**Computed formation energies for a set of crystals that contain carbon**

Here we compare 20 crystals that contain carbon in terms of their formation energies. The values were computed with PBEsol, using VASP. It should be kept in mind that the mean atomic mass follows from the formula alone and is not a computed result.

<table>
<tr><th>crystal</th><th>structure</th><th>formation energy (eV/atom)</th><th>mean atomic mass (u)</th></tr>
<tr><td>Si3C3N8</td><td>P-6</td><td>-0.256</td><td>17</td></tr>
<tr><td>Si5C7</td><td>C2</td><td>0.299</td><td>19</td></tr>
<tr><td>LiAgCO3</td><td>P1</td><td>-1.339</td><td>29</td></tr>
<tr><td>Sc4C3</td><td>R-3m</td><td>-0.333</td><td>31</td></tr>
<tr><td>CrC</td><td>WC type</td><td>-0.136</td><td>32</td></tr>
<tr><td>CrMoC2S2</td><td>P2/m</td><td>0.463</td><td>39</td></tr>
<tr><td>Nb2VCN2</td><td>C2</td><td>-0.967</td><td>46</td></tr>
<tr><td>Y3CCl5</td><td>P-62m</td><td>-1.212</td><td>51</td></tr>
<tr><td>ZrTiCrC</td><td>P-6m2</td><td>-0.154</td><td>51</td></tr>
<tr><td>TiMoC</td><td>P31m</td><td>-0.556</td><td>52</td></tr>
<tr><td>HfSi5Ge5C</td><td>Cm</td><td>0.082</td><td>58</td></tr>
<tr><td>Hf2TaSi3C6</td><td>P3m1</td><td>-0.077</td><td>58</td></tr>
<tr><td>MgSnSeC</td><td>Amm2</td><td>0.135</td><td>58</td></tr>
<tr><td>Ta2Nb5C7</td><td>C2/m</td><td>-0.653</td><td>65</td></tr>
<tr><td>Sn6C5</td><td>C2/m</td><td>1.131</td><td>70</td></tr>
<tr><td>Cd2Sn2C3</td><td>R3m</td><td>1.097</td><td>71</td></tr>
<tr><td>Ti2Ta2Nb2C3</td><td>C2/m</td><td>-0.631</td><td>75</td></tr>
<tr><td>ZrWC</td><td>Pm</td><td>0.000</td><td>96</td></tr>
<tr><td>HfTa3C4</td><td>Pm-3m</td><td>-0.778</td><td>96</td></tr>
<tr><td>Lu6ZnSnC2</td><td>P4/mmm</td><td>-0.566</td><td>126</td></tr>
</table>

In this set, no crystal exceeds Sn6C5 in formation energy (1.131 eV/atom), and none falls below LiAgCO3 (-1.339 eV/atom). Knowing the formation energy of a crystal here tells us little about its mean atomic mass, since the two do not appear to be related in any clear way. A useful split is between the 4 crystals that contain tin and the others. The mean formation energy is 0.449 eV/atom for the former and -0.391 eV/atom for the latter.